The table lists the minimum direct gap and ionisation energy of 7 sheets that contain tellurium, calculated with LDA in VASP 6.6.1. The geometries used here come from relaxations with rev-vdW-DF2.

| crystal | minimum direct gap (eV) | ionisation energy (eV) |
|---|---|---|
| MoTe2 | 1.11 | 5.152 |
| WMoTe4 | 1.10 | 5.066 |
| Ge2Bi3SbTe8 | 0.99 | 5.310 |
| GeSnBi4Te8 | 0.96 | 5.191 |
| GeBiSbTe4 | 0.93 | 5.265 |
| SnBiSbTe4 | 0.87 | 5.214 |
| Ge4Te2SeS | 0.74 | 4.695 |

Across this table, the minimum direct gap gives no clear guide to the ionisation energy. Splitting the table, the 4 crystals that contain bismuth average 5.245 eV in ionisation energy, while the others average 4.971 eV. Of all the entries, Ge2Bi3SbTe8 has the highest ionisation energy, at 5.310 eV. The lowest is that of Ge4Te2SeS, at 4.695 eV.